### Table of change in volume per atom, substitution energy, distance to the site's neighbours and maximum gap near the Fermi level for point defects in crystals that contain tungsten

Below are 9 point defects in crystals that contain tungsten. For each, the change in volume per atom, substitution energy, distance to the site's neighbours and maximum gap near the Fermi level are given. The values come from r2SCAN calculations in VASP 6.6.1.

```
crystal	crystal structure	defect	change in volume (%)	substitution energy (eV)	mean distance to neighbours (Å)	max. gap near the Fermi level (eV)
Mg3WN4	Pmn2_1	V-doped, cell of 32 atoms	-0.92	1.4	1.8130	3.2
Sr2NiWO6	I4/m	Fe-doped, cell of 40 atoms	-0.23	0.7	2.0236	0.5
Ba2MgWO6	Fm-3m	Cu-doped, cell of 40 atoms	0.00	5.3	2.1242	1.7
WO3	P4/ncc	Ti-doped, cell of 32 atoms	0.13	1.8	1.9616	0.8
WSnO5	Pm	Ta-doped, cell of 28 atoms	0.62	-1.2	2.0035	2.0
BaWO4	I4_1/a	N-doped, cell of 24 atoms	0.72	5.2	1.8611	2.9
WMoO6	P4/nmm	Ta-doped, cell of 32 atoms	0.84	-1.5	1.9263	0.5
Li2WSnO6	R3	Hg-doped, cell of 40 atoms	3.86	5.9	2.1877	3.0
CaWO4	I4_1/a	Ba-doped, cell of 24 atoms	7.03	0.6	2.6491	4.6
```

The highest substitution energy belongs to Hg-doped Li2WSnO6, at 5.9 eV. The lowest substitution energy belongs to Ta-doped WMoO6, at -1.5 eV. No consistent relation between the maximum gap near the Fermi level and the substitution energy appears in this set. We treat neutral defects only. The reference for exchanged atoms is the pure elements.